We have now completed PBEsol+D3(BJ) calculations in GPAW for 12 crystals of three elements, and the table below gives the resulting effective electron mass and minimum direct gap for each of them. The geometries entering these calculations come from an earlier relaxation with r2SCAN.

```
crystal   structure  electron mass (mₑ)  minimum direct gap (eV)
CsKF2        P4/mmm                0.48                     5.12
Si3SnO8       P-4m2                1.04                     3.66
KClF4        I4/mcm                1.57                     3.53
SiGe5N8          Pm                0.29                     2.51
Na3LiO2       Pn-3m                0.37                     2.48
SrSnO3       P6_3mc                0.36                     2.40
B3Sb2As        Imm2                0.30                     1.20
MgCdSe2        P3m1                0.12                     1.16
Al2SeS2        Imm2                0.40                     1.13
K2SnAs2        Ibam                0.16                     1.05
LiInTe2        P3m1                0.35                     0.97
Ga5As3P2       Imm2                0.06                     0.95
```

Looking across the table, the effective electron mass and the minimum direct gap mostly move together, so that a larger effective electron mass usually comes with a larger minimum direct gap. Against this trend, Al2SeS2 combines a larger effective electron mass than SiGe5N8 (0.40 mₑ versus 0.29 mₑ) with a minimum direct gap that is smaller (1.13 eV versus 2.51 eV). The largest effective electron mass in the table belongs to KClF4 (1.57 mₑ), and the smallest to Ga5As3P2 (0.06 mₑ). The mean effective electron mass of the 3 crystals that contain arsenic is 0.17 mₑ. The crystals that remain have a mean effective electron mass of 0.55 mₑ.